**Lattice parameter a and density, crystals of space group Pn-3m that contain antimony**

The table lists lattice parameter a and density for 9 crystals of space group Pn-3m that contain antimony, calculated with PBE in VASP.

```
crystal	a (Å)	density (g/cm³)
Fe2Sb	5.8065	3.960
Sb2Se	6.2168	4.458
Sb2S	5.9344	4.379
Mo2Sb	5.7303	5.536
Rb2Sb	8.0686	1.862
SbBr2	6.4518	3.481
MoSb2	5.8869	5.527
MnSb2	5.5142	5.913
In3Sb2	7.1168	5.417
```

Density tends to be lower where lattice parameter a is larger. Compare In3Sb2 and Fe2Sb. In3Sb2 has a larger lattice parameter a (7.1168 Å vs 5.8065 Å), but its density is higher: 5.417 g/cm³ vs 3.960 g/cm³. The lattice parameter a of Rb2Sb, 8.0686 Å, is the largest in the table. That of MnSb2, 5.5142 Å, is the smallest.